# Crystals that contain rhodium: net spin moment per atom and formation energy from calculation

The table lists the calculated net spin moment per atom and formation energy of 13 crystals that contain rhodium, obtained at the PBE+U level with VASP. No calculation was needed for the mean atomic mass, which followed from each formula.

| crystal | structure | mean atomic mass (u) | net moment per atom (μB) | formation energy (eV/atom) |
|---|---|---|---|---|
| CoRhO3 | Cmcm | 42.0 | 0.00 | -1.19 |
| Eu3Rh8B6 | Fmmm | 79.1 | 1.22 | -0.58 |
| VCoRhO4 | Imma | 39.5 | 0.00 | -1.73 |
| Eu2Rh9B6 | P6/mmm | 76.2 | 0.80 | -0.52 |
| EuCoRh8Si2 | I4_1/amd | 90.9 | 0.40 | -0.34 |
| NiRhF5 | Cmcm | 36.7 | 0.00 | -1.94 |
| Sr6Mn2Rh3O15 | R32 | 45.6 | 0.04 | -2.34 |
| EuAu2RhSi2 | Cmmm | 117.5 | 1.19 | -0.49 |
| EuAl4Rh | Pmma | 60.5 | 0.00 | -0.59 |
| NaCoRhF6 | P4_2nm | 33.2 | 0.00 | -2.31 |
| GdAgRh | Pnma | 122.7 | 2.37 | -0.45 |
| Gd2Rh5B4 | Fmmm | 79.3 | 1.33 | -0.70 |
| Ca3CrRhO6 | R-3c | 33.7 | 0.00 | -2.60 |

The mean atomic mass and the net spin moment per atom tended to go up together in this table. A counterexample came from EuCoRh8Si2 and Eu3Rh8B6: with 90.9 u the mean atomic mass of EuCoRh8Si2 was higher than the 79.1 u of Eu3Rh8B6, but its net spin moment per atom of 0.40 μB was smaller than 1.22 μB. The expected order also failed to hold for EuAu2RhSi2 and Gd2Rh5B4. It was EuAu2RhSi2 that had the higher mean atomic mass, 117.5 u against 79.3 u, but the net spin moment per atom of EuAu2RhSi2 was smaller, 1.19 μB against 1.33 μB for Gd2Rh5B4. The 4 crystals that contain oxygen had a mean net spin moment per atom of 0.01 μB, the rest one of 0.81 μB.